I calculated the Fermi velocity and density of states at the Fermi level of 10 crystals of two elements with PBE, using Elk 10.4.9, and put the results in the table below. The mean atomic mass in the table is taken from the formula and is not a calculation result.

```
crystal     structure  mean atomic mass (u)  mean Fermi velocity (×10⁵ m/s)  DOS at the Fermi level (states/eV per atom)
VN          NiAs type                 32.47                             2.4                                          0.6
CoAg        CsCl type                 83.40                             3.2                                          1.1
CoAg             Cmmm                 83.40                             3.2                                          1.1
NiAg             R-3m                 83.28                             3.2                                          1.0
VN          rock salt                 32.47                             4.2                                          0.9
VN             P4/nmm                 32.47                             4.5                                          0.8
MgB2           P6/mmm                 15.31                             8.4                                          0.2
Si2Sn          P6/mmm                 58.29                            10.1                                          0.6
Si2Sn    antifluorite                 58.29                            10.2                                          0.6
Si2Sn          I4/mmm                 58.29                            14.2                                          0.5
```

Taking only the 3 crystals that contain silver, the average density of states at the Fermi level is 1.1 states/eV per atom. The remaining crystals average 0.6 states/eV per atom. Crystals with a higher mean atomic mass mostly have a higher density of states at the Fermi level as well, though not in every case.

I'd point to Si2Sn (P6/mmm) and VN (rock salt) as one exception. The mean atomic mass is 58.29 u for Si2Sn (P6/mmm) and 32.47 u for VN (rock salt), while the density of states at the Fermi level is 0.6 states/eV per atom for Si2Sn (P6/mmm) and 0.9 states/eV per atom for VN (rock salt), so the density of states at the Fermi level of Si2Sn (P6/mmm) is lower despite its higher mean atomic mass. Si2Sn (I4/mmm) and VN (P4/nmm) break the trend as well. Si2Sn (I4/mmm) has the higher mean atomic mass of the two (58.29 u vs. 32.47 u), but its density of states at the Fermi level of 0.5 states/eV per atom is lower than the 0.8 states/eV per atom I get for VN (P4/nmm).